### Table of change in volume per atom, maximum gap near the Fermi level, substitution energy and distance to the site's neighbours for point defects in crystals that contain aluminium

The table lists the change in volume per atom, maximum gap near the Fermi level, substitution energy and distance to the site's neighbours of 10 point defects in crystals that contain aluminium, as calculated with PBE in VASP.

```
crystal	crystal structure	defect	change in volume (%)	max. gap near the Fermi level (eV)	substitution energy (eV)	mean distance to neighbours (Å)
RbAlF4	P4/mbm	Cd-doped, cell of 24 atoms	8.269	5.7	8.455	2.1790
AlGa3O6	R3	Pb-doped, cell of 40 atoms	4.988	1.4	7.395	2.2768
YAl2N3	P-3m1	Pb-doped, cell of 24 atoms	5.138	0.7	6.126	2.2817
Mg2Al3GaO8	C2/m	Na-doped, cell of 28 atoms	1.652	3.4	4.871	2.1804
Al5GaN6	P31m	As-doped, cell of 36 atoms	4.771	2.3	4.683	2.2698
ScAlN2	R-3m	Zn-doped, cell of 32 atoms	1.254	0.7	3.951	2.1973
AlGaCu2S4	I-4	Hg-doped, cell of 32 atoms	2.150	1.0	2.885	2.5287
AlP	zinc blende	Zn-doped, cell of 54 atoms	-0.040	1.5	1.638	2.3878
Al2SbAs	P-4m2	In-doped, cell of 32 atoms	1.248	0.6	0.336	2.7403
GaAl3As4	Pm	In-doped, cell of 32 atoms	1.323	1.1	0.282	2.6399
```

The largest change in volume per atom in the table is found for Cd-doped RbAlF4 (8.269 %), the smallest for Zn-doped AlP (−0.040 %). The change in volume per atom mostly increases along with the substitution energy. An exception is Zn-doped AlP: its substitution energy is higher than that of In-doped GaAl3As4 (1.638 eV against 0.282 eV), yet its change in volume per atom is smaller (−0.040 % against 1.323 %).